### Density, effective hole mass and formation energy across crystals of space group P4/mmm

Take 6 crystals of space group P4/mmm. Their density, effective hole mass and formation energy were worked out with revPBE in SIESTA 5.4.2, and that is what the table shows.

| crystal | density (g/cm³) | hole mass (mₑ) | formation energy (eV/atom) |
|---|---|---|---|
| Ti2SnPbO6 | 6.834 | 0.427 | −2.25 |
| Ti2SiPb3O9 | 8.136 | 0.462 | −2.11 |
| Ba2ZrSnO6 | 6.299 | 1.481 | −2.64 |
| Ca2ZrSnO6 | 4.523 | 1.504 | −2.48 |
| ScAlBi2O6 | 7.800 | 1.571 | −1.92 |
| ZrTi2Pb3O9 | 7.825 | 1.664 | −2.34 |

If you run down the column, ScAlBi2O6 has the highest formation energy at −1.92 eV/atom, and Ba2ZrSnO6 has the lowest at −2.64 eV/atom. There is a tendency here: where the density is higher, the formation energy is usually higher too. An exception is Ti2SiPb3O9: its density is higher than that of ScAlBi2O6 (8.136 g/cm³ against 7.800 g/cm³), yet its formation energy is lower (−2.11 eV/atom against −1.92 eV/atom). The mean formation energy is −2.49 eV/atom for the 3 crystals that contain zirconium and −2.09 eV/atom for all the rest. ScAlBi2O6 and ZrTi2Pb3O9 have nearly the same density, 7.800 g/cm³ and 7.825 g/cm³, yet their formation energies are clearly apart, at −1.92 eV/atom and −2.34 eV/atom.